We calculated the minimum direct gaps of 11 crystals that contain nitrogen with HSE06 in VASP and give the results in the table. Before these calculations, the structures had been relaxed with PBEsol. The mean atomic mass needs no calculation of the crystal. It is fixed by the chemical formula.

```
crystal	structure	minimum direct gap (eV)	mean atomic mass (u)
Al4Ga2P5N	P3m1	0.64	34.69
Sc3AlN4	Pmmm	1.34	27.23
Y2ScInN4	P2/m	1.84	49.20
Li6AsN	P-6m2	1.90	16.32
InBN2	P3m1	1.90	38.41
Ga4InN5	I-4m2	2.20	46.37
Ca2VN3	C2/c	2.88	28.85
YAl4N5	C2/m	3.59	26.69
AlGa5N6	Cm	3.60	38.30
Ga3AlN4	P3m1	3.68	36.52
YAl2N3	P3m1	3.85	30.82
```

In this table the minimum direct gap and the mean atomic mass show no clear relation. No crystal here has a minimum direct gap above that of YAl2N3, which is 3.85 eV, and none has one below that of Al4Ga2P5N, which is 0.64 eV.